The table below lists the degree of spin polarisation near the Fermi level and net spin moment per atom of 14 crystals of two elements, as calculated with LDA (VWN) in FLEUR MaX-R8.1. The crystal structures used in these calculations had previously been relaxed with PBE. The mean atomic mass given in the table is derived from the composition rather than from the calculations.

```
crystal    structure  degree of spin polarisation (%)  net moment per atom (μB)  mean atomic mass (u)
NdSe       rock salt                               95                      1.87                111.61
Ni2Pt         I4/mmm                               66                      0.53                104.16
CrTe       NiAs type                               37                      1.86                 89.80
GdZn3           Pmmm                               17                      1.93                 88.35
Co2Mo    cubic Laves                               19                      0.41                 71.27
ZrMn2    cubic Laves                               32                      0.41                 67.03
Co5Pd          P-6m2                               63                      1.42                 66.85
Pr2O3          P-3m1                              100                      0.80                 65.96
Co3Cu           R-3m                               67                      1.19                 60.09
FeCo       CsCl type                               60                      2.24                 57.39
Fe7Ni           C2/m                                0                      2.16                 56.20
Fe4C           Pm-3m                               72                      1.58                 47.08
CrN        rock salt                               60                      1.00                 33.00
VO2         P4_2/mnm                               69                      0.32                 27.65
```

Knowing the degree of spin polarisation near the Fermi level of a crystal in the table gives little indication of its net spin moment per atom. The degree of spin polarisation near the Fermi level ranges from 0 % for Fe7Ni to 100 % for Pr2O3.